# Bulk modulus and volume per atom across crystals that contain barium

The table lists bulk modulus and volume per atom for 11 crystals that contain barium. All values were calculated with HSE06 in the unnamed code.

| crystal | structure | bulk modulus (GPa) | volume per atom (Å³) |
|---|---|---|---|
| BaCaLi2Bi2 | P-3m1 | 32 | 29.3 |
| Ba2TaGaO6 | Fm-3m | 172 | 13.0 |
| BaO | NiAs type | 74 | 20.4 |
| BaSr3CaO5 | Cm | 90 | 17.3 |
| BaSrLi2Bi2 | P-3m1 | 30 | 31.3 |
| BaSr3Sb2O | I4mm | 39 | 32.0 |
| BaSrCu2Ge6 | Amm2 | 65 | 20.7 |
| BaAsF | Cmcm | 46 | 24.3 |
| KBaV2O6 | Fm-3m | 204 | 11.3 |
| BaCa3Sb2O | I4mm | 38 | 28.5 |
| BaSrAgSbO6 | I-4 | 118 | 13.9 |

Sorting by bulk modulus roughly reverses the order by volume per atom. The crystals with a higher bulk modulus mostly show a smaller volume per atom. BaSr3Sb2O and BaCaLi2Bi2 form an exception. BaSr3Sb2O has a higher bulk modulus (39 GPa against 32 GPa). Its volume per atom is larger all the same (32.0 Å³ against 29.3 Å³). At the top of the bulk modulus range is KBaV2O6, with 204 GPa. At the bottom is BaSrLi2Bi2, with 30 GPa.